# Formation energy, mean nearest-neighbour distance and maximum atomic spin moment across crystals of space group P-6m2

Let me start with what is in the table: 11 crystals of space group P-6m2 and their formation energy, mean nearest-neighbour distance and maximum atomic spin moment, each value from a VASP 6.6.1 calculation with PBE+D3(BJ).

\begin{tabular}{lrrr}
\hline
crystal & formation energy (eV/atom) & mean nearest-neighbour distance (Å) & max. spin moment of an atom (μB) \\
\hline
VSbO4 & -1.19 & 2.07 & 0.525 \\
NbFeS4 & -0.77 & 2.36 & 1.501 \\
TiVMo2S8 & -1.06 & 2.39 & 0.764 \\
TaReS4 & -0.79 & 2.43 & 0.262 \\
ReMo2SnS8 & -0.58 & 2.44 & 0.377 \\
ZrVS4 & -1.14 & 2.47 & 0.808 \\
Re3WSe4S4 & -0.37 & 2.47 & 0.183 \\
VSnS4 & -0.52 & 2.48 & 0.665 \\
MoSbF & -0.39 & 2.53 & 1.726 \\
TiWTe2S2 & -0.66 & 2.60 & 0.213 \\
VSbAs2Cl2 & -0.24 & 2.67 & 0.727 \\
\hline
\end{tabular}

- Of all the crystals here, VSbAs2Cl2 gives the highest formation energy, −0.24 eV/atom, and VSbO4 the lowest formation energy, −1.19 eV/atom.
- As a rough rule in this table, a higher formation energy goes along with a larger mean nearest-neighbour distance, with some exceptions.
- One exception is Re3WSe4S4 against TiWTe2S2: Re3WSe4S4 has the higher formation energy (−0.37 eV/atom against −0.66 eV/atom), yet its mean nearest-neighbour distance is smaller, 2.47 Å against 2.60 Å.

So keep in mind that some of these crystals exist only on paper. Calculations of this kind cannot say whether all of them can be made.